Each row holds one of 15 point defects in crystals that contain germanium. The columns give the outward shift of the neighbours and defect formation energy, calculated with SevenNet-l3i5 in SevenNet.

```
crystal      crystal structure                                             defect  mean outward shift of neighbours (Å)  defect formation energy (eV)
Si3GeSnC3                 P3m1                Si-on-Sn antisite, cell of 32 atoms                                -0.121                        -2.505
SiGeSn2O8                 C2/m                Si-on-Sn antisite, cell of 36 atoms                                -0.199                        -2.280
GeSnO4                    Pnc2                Sn-on-Ge antisite, cell of 24 atoms                                 0.114                        -0.079
Si7Ge8Sn                    Pm  Si-on-Ge antisite (site 7 of 8), cell of 32 atoms                                -0.042                         0.029
Si4Ge5Sn                    Cm  Sn-on-Si antisite (site 4 of 4), cell of 30 atoms                                 0.191                         0.115
GeSn                  wurtzite                Ge-on-Sn antisite, cell of 36 atoms                                -0.137                         0.135
Cu6GeSn                   Pmm2         Cu vacancy (site 4 of 4), cell of 31 atoms                                -0.024                         0.280
GeSb2Te2Se2               R-3m                Ge-on-Se antisite, cell of 28 atoms                                 0.035                         0.420
GeSb2Te4                  R-3m                       Ge vacancy, cell of 27 atoms                                 0.006                         1.099
Si2Ge5Sn                  P3m1         Ge vacancy (site 4 of 5), cell of 31 atoms                                -0.309                         1.367
Ge                    P6_3/mmc         Ge vacancy (site 2 of 2), cell of 31 atoms                                -0.368                         1.561
Mg2SiGeO6                   R3                Mg-on-Ge antisite, cell of 40 atoms                                 0.116                         1.804
Si2Ge3SnN8                  C2                Ge-on-Si antisite, cell of 28 atoms                                 0.095                         2.385
In2SiGeO7                   Cm          O vacancy (site 2 of 5), cell of 32 atoms                                -0.177                         3.398
Si2GeN4                     Cc          N vacancy (site 2 of 4), cell of 27 atoms                                -0.113                         3.587
```

Among these crystals, the defect formation energy is highest for the N vacancy in Si2GeN4 (3.587 eV). It is lowest for the Si-on-Sn antisite in Si3GeSnC3 (-2.505 eV). The outward shift of the neighbours varies without a clear pattern when the crystals are compared by defect formation energy. The mean defect formation energy is -0.061 eV for the 9 crystals that contain tin. It is 1.978 eV for the remaining crystals.

Each defect is neutral. Its energy is computed for atoms exchanged with the pure elements.